### The density, lattice parameter a, Debye temperature and lattice parameter b of crystals of space group Pm that contain nitrogen

Below are 8 crystals of space group Pm that contain nitrogen with their density, lattice parameter a, Debye temperature and lattice parameter b, each calculated with PET-MAD-S 1.6+D3(BJ) using UPET 0.3.1.

\begin{tabular}{lrrrr}
\hline
crystal & density (g/cm³) & a (Å) & elastic Debye temperature (K) & b (Å) \\
\hline
Y4AlGa3N8 & 4.97 & 6.4487 & 354 & 3.4684 \\
Y3AlGa3InN8 & 5.39 & 5.9375 & 408 & 3.4484 \\
Y2AlGa3In2N8 & 5.69 & 5.8942 & 433 & 3.3986 \\
YAlGa3In3N8 & 6.03 & 5.8562 & 461 & 3.3654 \\
Hf3SiGe2N8 & 6.99 & 8.2034 & 306 & 3.2178 \\
YSc4AlN6 & 4.64 & 5.5477 & 808 & 3.1547 \\
YScAl4N6 & 4.53 & 5.3192 & 800 & 3.0195 \\
Si4GeSnN8 & 4.29 & 7.7771 & 678 & 3.0048 \\
\hline
\end{tabular}

Crystals with a higher Debye temperature mostly have a smaller lattice parameter a, though the trend is not strict. The trend does not hold for Si4GeSnN8 and Y3AlGa3InN8. With 678 K against 408 K, Si4GeSnN8 has the higher Debye temperature, and still its lattice parameter a, at 7.7771 Å, is larger than that of Y3AlGa3InN8, at 5.9375 Å. The mean Debye temperature is 414 K for the 4 crystals that contain gallium and 648 K for all others. The Debye temperature is highest for YSc4AlN6, with 808 K, and lowest for Hf3SiGe2N8, with 306 K.

Not every crystal here is known to be makeable. Calculations like these cannot show that, and some of the crystals exist only on paper.